For 16 point defects in crystals that contain scandium, the defect formation energy, maximum shift of a host atom and outward shift of the neighbours were calculated with PET-MAD-S 1.6 using UPET 0.3.1, and the results are given below.

| crystal | crystal structure | defect | defect formation energy (eV) | max. shift of a host atom (Å) | mean outward shift of neighbours (Å) |
|---|---|---|---|---|---|
| ScAs | rock salt | Sc vacancy, cell of 31 atoms | 2.125 | 0.046 | -0.02 |
| Sc4C3N | Pm-3m | C vacancy, cell of 31 atoms | -1.919 | 0.118 | 0.12 |
| YSc6InN8 | Cmmm | N vacancy (next to 1 In and 5 Sc), cell of 31 atoms | 3.570 | 0.333 | 0.03 |
| Y3ScCu4 | Im-3m | Sc vacancy, cell of 31 atoms | 1.914 | 0.281 | 0.28 |
| Sc4InN5 | R-3m | In-on-Sc antisite (site 2 of 2), cell of 30 atoms | 4.737 | 0.058 | 0.04 |
| ScAlAg2 | Heusler | Sc vacancy, cell of 31 atoms | 1.493 | 0.834 | -0.38 |
| ScInN2 | R-3m | N vacancy (next to 3 In and 3 Sc), cell of 31 atoms | 2.568 | 0.095 | 0.00 |
| MgSc | CsCl type | Mg-on-Sc antisite, cell of 32 atoms | 0.058 | 0.033 | -0.03 |
| Y3Sc2InP6 | P3m1 | P-on-Y antisite (site 3 of 3), cell of 48 atoms | 4.640 | 0.291 | -0.14 |
| ScAl2 | cubic Laves | Al-on-Sc antisite, cell of 24 atoms | 2.651 | 0.066 | -0.01 |
| ScTaB4 | Pmmm | Sc vacancy, cell of 23 atoms | 3.689 | 0.031 | -0.02 |
| ScNbC2 | R-3m | C vacancy, −0.5% biaxial strain in the (0001) plane, cell of 27 atoms | 0.101 | 0.179 | 0.13 |
| ScIrAs | P-62m | As vacancy (next to 6 Ir and 3 Sc), cell of 26 atoms | 0.452 | 0.505 | -0.16 |
| Sc2InN3 | P-3m1 | N vacancy (next to 3 In and 3 Sc), cell of 23 atoms | 2.618 | 0.085 | -0.01 |
| ScTaMo4 | F-43m | Mo-on-Ta antisite, cell of 24 atoms | 0.801 | 0.009 | -0.01 |
| Sc2Al3Pd3 | P-4m2 | Al-on-Sc antisite (next to 4 Al and 8 Pd), cell of 32 atoms | 0.381 | 0.095 | -0.06 |

No clear relation between the defect formation energy and the maximum shift of a host atom is seen in this table. At the upper end of the range of defect formation energy lies the In-on-Sc antisite in Sc4InN5 with 4.737 eV. At the lower end lies the C vacancy in Sc4C3N with -1.919 eV. The 5 crystals that contain indium have a mean defect formation energy of 3.627 eV, the remaining ones a mean of 1.068 eV. Defects are modelled as neutral. The atoms added or removed are exchanged with the pure elements in the energies given.